Work function and density of states near the Fermi level computed for films that contain germanium

The following table gives calculated values of work function and density of states near the Fermi level for 11 films that contain germanium. All calculations used r2SCAN+rVV10 and were run in VASP. All structures had been relaxed with PBEsol before these calculations were made.

<table>
<tr><th>crystal</th><th>crystal structure</th><th>film</th><th>work function (eV)</th><th>DOS within 0.2 eV of the Fermi level (states/eV per atom)</th></tr>
<tr><td>TiGe2(001)</td><td>Fddd</td><td>8.7 Å</td><td>4.144</td><td>0.85</td></tr>
<tr><td>YCo2Ge2(100)</td><td>I4/mmm</td><td>5.9 Å</td><td>4.244</td><td>0.80</td></tr>
<tr><td>NbGe2(0001)</td><td>P6_222</td><td>11.3 Å</td><td>4.290</td><td>0.72</td></tr>
<tr><td>TaGe2(0001)</td><td>P6_222</td><td>11.2 Å</td><td>4.435</td><td>0.66</td></tr>
<tr><td>Ta3Si5Ge(001)</td><td>–</td><td>13 Å, Si at the surface</td><td>4.281</td><td>0.60</td></tr>
<tr><td>Ga13W6Ge2(100)</td><td>–</td><td>14 Å, Ge at the surface</td><td>4.619</td><td>0.48</td></tr>
<tr><td>Ge3C(10-10)</td><td>P6_3mc</td><td>6.2 Å</td><td>4.715</td><td>0.46</td></tr>
<tr><td>ZrTiSi2Ge2(110)</td><td>F222</td><td>4.3 Å</td><td>4.354</td><td>0.45</td></tr>
<tr><td>NiPd2IrGe2(001)</td><td>P-4m2</td><td>12.7 Å</td><td>4.782</td><td>0.43</td></tr>
<tr><td>Ni2SiGe(010)</td><td>Pmc2_1</td><td>16.9 Å</td><td>4.444</td><td>0.41</td></tr>
<tr><td>SrNi2Ge2(101)</td><td>I4/mmm</td><td>3.8 Å</td><td>4.686</td><td>0.35</td></tr>
</table>

Reading down the density of states near the Fermi level column, the highest value is that of TiGe2(001), 0.85 states/eV per atom, and the lowest value is that of SrNi2Ge2(101), 0.35 states/eV per atom. As a rule, though not without exception, a crystal with a higher density of states near the Fermi level has a smaller work function. An exception: Ge3C(10-10) has a higher density of states near the Fermi level than Ni2SiGe(010) (0.46 states/eV per atom and 0.41 states/eV per atom), but the work function of Ge3C(10-10), 4.715 eV, is larger than that of Ni2SiGe(010), 4.444 eV. A further exception is Ga13W6Ge2(100). Its density of states near the Fermi level is higher than that of ZrTiSi2Ge2(110) (0.48 states/eV per atom against 0.45 states/eV per atom), yet its work function is larger (4.619 eV against 4.354 eV). The mean density of states near the Fermi level is 0.40 states/eV per atom over the 3 crystals that contain nickel and 0.63 states/eV per atom over the rest.